**The defect formation energy and maximum shift of a host atom of point defects in crystals that contain gold from calculation**

Each row of the table is one of 18 point defects in crystals that contain gold. The columns give the defect formation energy and maximum shift of a host atom. All entries were obtained with PBEsol in VASP 6.6.1.

| crystal | crystal structure | defect | defect formation energy (eV) | max. shift of a host atom (Å) |
|---|---|---|---|---|
| CsAuCl3 | I4/mmm | Cu interstitial, cell of 31 atoms | 0.7 | 1.332 |
| Na2AuSn | F-43m | O interstitial, cell of 33 atoms | -1.7 | 0.584 |
| Au2PbP2 | Cmcm | P vacancy, cell of 29 atoms | 2.3 | 1.624 |
| AlAuO2 | R-3m | Al-on-Au antisite, cell of 28 atoms | -1.9 | 0.079 |
| CaAl9CoAu | P-6m2 | Al vacancy (2-fold site), cell of 23 atoms | 0.8 | 0.154 |
| Na2Au | I4/mcm | Na vacancy, cell of 23 atoms | 0.8 | 0.445 |
| Au3Pd | Cu3Au type | Pd-on-Au antisite, cell of 32 atoms | 0.3 | 0.025 |
| Au | fcc | H interstitial, cell of 28 atoms | 0.8 | 0.094 |
| AuSn2 | fluorite | Sn interstitial, cell of 25 atoms | 1.4 | 0.119 |
| KAuCl4 | P2_1/c | K interstitial, cell of 25 atoms | -2.4 | 1.160 |
| AuPd | R-3m | Pd-on-Au antisite, cell of 32 atoms | 0.3 | 0.020 |
| AgAuTe4 | P2/c | Ag-on-Au antisite, cell of 24 atoms | 0.3 | 0.058 |
| YAuPb | half-Heusler | Au vacancy, cell of 23 atoms | 1.6 | 0.156 |
| Ag3Au5 | I4/mmm | Au vacancy (next to 6 Ag and 6 Au), cell of 31 atoms | 0.9 | 0.054 |
| CdAuSn2 | P-3m1 | Au-on-Cd antisite, cell of 36 atoms | -0.2 | 0.132 |
| Hf2CoAuSn2 | R3m | Hf vacancy (10-fold site), cell of 23 atoms | 4.2 | 0.114 |
| Ag2AuPd | Pmm2 | Ag vacancy (next to 6 Ag, 2 Au and 4 Pd), cell of 31 atoms | 1.1 | 0.072 |
| YAgAu4 | F-43m | Ag-on-Y antisite, cell of 24 atoms | 3.0 | 0.352 |

The maximum shifts of a host atom and the defect formation energies of these crystals appear unrelated. The defects are neutral. Their energies refer to atoms exchanged with the pure elements.